# Crystals of three elements, calculated elastic constant C11 and volume per atom

This table holds calculated elastic constant C11 and volume per atom for 13 crystals of three elements. The method is PET-OMat-S+D3(BJ), and the program is UPET 0.3.1.

```
crystal               C11 (GPa)  volume per atom (Å³)
MgZrN2 (R-3m)             430.8                11.283
VRuSb (half-Heusler)      224.4                17.794
MoSeS (R3m)               195.0                18.493
Pt3SnS8 (P-3m1)           186.5                18.640
Al4GaP5 (R3m)             160.5                20.242
Ca3AsN (Pm-3m)            156.7                20.820
Al6GaAs7 (I-4m2)          133.5                22.802
AlGa4As5 (I-4)            112.7                22.919
Al2SeS (P6_3mc)            97.8                22.952
Lu2CdS4 (spinel)           90.6                23.727
PbBi6S10 (R-3m)            83.3                25.562
InAlSb2 (P-4m2)            79.8                31.917
ZrZnI6 (R3)                28.6                36.439
```

Elastic constant C11 ranges from 28.6 GPa for ZrZnI6 to 430.8 GPa for MgZrN2. The order by elastic constant C11 is the order by volume per atom reversed, without exception.